## Results for films with (110) faces that contain aluminium: surface energy and mean nearest-neighbour distance

Listed below are the surface energy and mean nearest-neighbour distance of 9 films with (110) faces that contain aluminium, as calculated with PET-OMat-S in UPET.

| crystal | crystal structure | film | surface energy (J/m²) | mean nearest-neighbour distance (Å) |
|---|---|---|---|---|
| AlNiCu(110) | half-Heusler | 5.9 Å | 1.26 | 2.3586 |
| Al5Co2(110) | C2/m | 10.4 Å | 1.65 | 2.4316 |
| Al2CoNi(110) | P4/mmm | 8.0 Å | 1.76 | 2.4376 |
| Al2CoRu(110) | P4/mmm | 4.1 Å | 2.15 | 2.4656 |
| Al2CoCu(110) | P4/mmm | 6.1 Å | 1.55 | 2.4699 |
| MnAl2Co(110) | P4/mmm | 4.0 Å | 1.91 | 2.4865 |
| Mn2ZnAl(110) | P4/mmm | 5.7 Å | 1.67 | 2.5964 |
| AlPt(110) | CsCl type | 4.3 Å | 1.07 | 2.6227 |
| YAlSi(110) | Cmcm | 3.7 Å | 1.30 | 2.6606 |

The surface energy does not follow the mean nearest-neighbour distance in any clear way in this set. Al2CoRu(110) and Al2CoCu(110) have nearly the same mean nearest-neighbour distance (2.4656 Å and 2.4699 Å), but clearly different values of the surface energy: 2.15 J/m² and 1.55 J/m². Of all crystals here, AlNiCu(110) comes out with the smallest mean nearest-neighbour distance, 2.3586 Å. At the other end is YAlSi(110), with 2.6606 Å.